## Volume per atom and band gap across crystals of space group R-3

Below are volume per atom and band gap of 7 crystals of space group R-3. All values come from PBE calculations in CP2K.

```
crystal    volume per atom (Å³)  band gap (eV)
Sb                        32.13          0.000
Ge                        21.80          0.000
TaPb2BiO6                 15.62          1.981
LiBiF6                    14.89          2.479
Na2NbBiO6                 13.10          0.807
CdTiO3                    12.29          2.888
Ga2O3                     10.68          2.233
```

Averaged over the 4 crystals that contain oxygen, the band gap is 1.977 eV. For the rest it is 0.826 eV. Crystals with a larger band gap mostly have a smaller volume per atom. Against this tendency, TaPb2BiO6 has a larger band gap than Na2NbBiO6 (1.981 eV against 0.807 eV) and still a larger volume per atom (15.62 Å³ against 13.10 Å³).